# Crystals of three elements and their volume per atom and density

For 11 crystals of three elements, the volume per atom and density were calculated with PET-OMat-S+D3(BJ), using UPET. The results are given in the following table. The mean atomic mass required no calculation of the crystal and was obtained from the formula alone.

```json
[
  {"crystal": "ZrPtGe (half-Heusler)", "volume per atom (Å³)": 19.339, "density (g/cm³)": 10.273, "mean atomic mass (u)": 119.6},
  {"crystal": "WTeSe (P-3m1)", "volume per atom (Å³)": 22.154, "density (g/cm³)": 9.754, "mean atomic mass (u)": 130.1},
  {"crystal": "Bi2TeSe (P3m1)", "volume per atom (Å³)": 31.493, "density (g/cm³)": 8.232, "mean atomic mass (u)": 156.1},
  {"crystal": "Hg3TeS2 (P3m1)", "volume per atom (Å³)": 28.859, "density (g/cm³)": 7.610, "mean atomic mass (u)": 132.2},
  {"crystal": "ZrHfO4 (P-3m1)", "volume per atom (Å³)": 13.792, "density (g/cm³)": 6.697, "mean atomic mass (u)": 55.6},
  {"crystal": "PtSnS4 (P2/m)", "volume per atom (Å³)": 19.834, "density (g/cm³)": 6.168, "mean atomic mass (u)": 73.7},
  {"crystal": "ZrSnO4 (P-3m1)", "volume per atom (Å³)": 13.846, "density (g/cm³)": 5.476, "mean atomic mass (u)": 45.7},
  {"crystal": "NaInTe2 (I4/mcm)", "volume per atom (Å³)": 29.808, "density (g/cm³)": 5.473, "mean atomic mass (u)": 98.3},
  {"crystal": "AlIn2Sb3 (Imm2)", "volume per atom (Å³)": 32.908, "density (g/cm³)": 5.230, "mean atomic mass (u)": 103.7},
  {"crystal": "AlB7As8 (Imm2)", "volume per atom (Å³)": 19.264, "density (g/cm³)": 3.782, "mean atomic mass (u)": 43.9},
  {"crystal": "GeSiC2 (P-6m2)", "volume per atom (Å³)": 14.226, "density (g/cm³)": 3.640, "mean atomic mass (u)": 31.2}
]
```

The density was highest for ZrPtGe, at 10.273 g/cm³, and lowest for GeSiC2, at 3.640 g/cm³. Crystals with a higher mean atomic mass generally also had a higher density. An exception to this tendency was AlIn2Sb3: its mean atomic mass was higher than that of ZrHfO4 (103.7 u against 55.6 u), yet its density was lower (5.230 g/cm³ against 6.697 g/cm³). The density difference between AlIn2Sb3 and ZrHfO4 arose from the space per atom: the atoms of AlIn2Sb3 occupied 32.908 Å³ and those of ZrHfO4 13.792 Å³, which more than offset the greater mean atomic mass of AlIn2Sb3.